Table of volume per atom and band gap for crystals that contain strontium

The following 9 crystals that contain strontium are shown with volume per atom and band gap. The calculations used LDA and were run in Quantum ESPRESSO. The mean atomic mass comes from the chemical formula, not from the calculations.

```
crystal            structure  volume per atom (Å³)  mean atomic mass (u)  band gap (eV)
SrIrAs              P6_3/mmc                 22.11                118.25            0.0
SrPb3S4                Pm-3m                 25.07                104.68            0.2
SrPd2As2              I4/mmm                 18.94                 90.06            0.0
SrMg2Sb2               P-3m1                 28.52                 75.95            0.8
Sr2LaNbO6               Amm2                 16.80                 50.30            1.8
Sr2MnMoO6             P4/mmm                 11.38                 42.21            0.0
Sr3Ti2SnO9             P-3m1                 11.98                 41.42            2.6
SrHCl                 P4/nmm                 17.96                 41.36            3.5
SrFeO3      cubic perovskite                 10.52                 38.29            0.0
```

At 28.52 Å³, the volume per atom of SrMg2Sb2 is the largest here. The volume per atom of SrFeO3, 10.52 Å³, is the smallest. Where the mean atomic mass is higher, the volume per atom is mostly larger as well. An exception is SrIrAs. It has a higher mean atomic mass than SrMg2Sb2 (118.25 u and 75.95 u), yet a smaller volume per atom (22.11 Å³ and 28.52 Å³). Sr2MnMoO6 and SrHCl break the tendency too. Sr2MnMoO6 has the higher mean atomic mass, 42.21 u against 41.36 u. Yet its volume per atom is smaller: 11.38 Å³ against 17.96 Å³. The 4 crystals that contain oxygen have a mean volume per atom of 12.67 Å³. The rest average 22.52 Å³.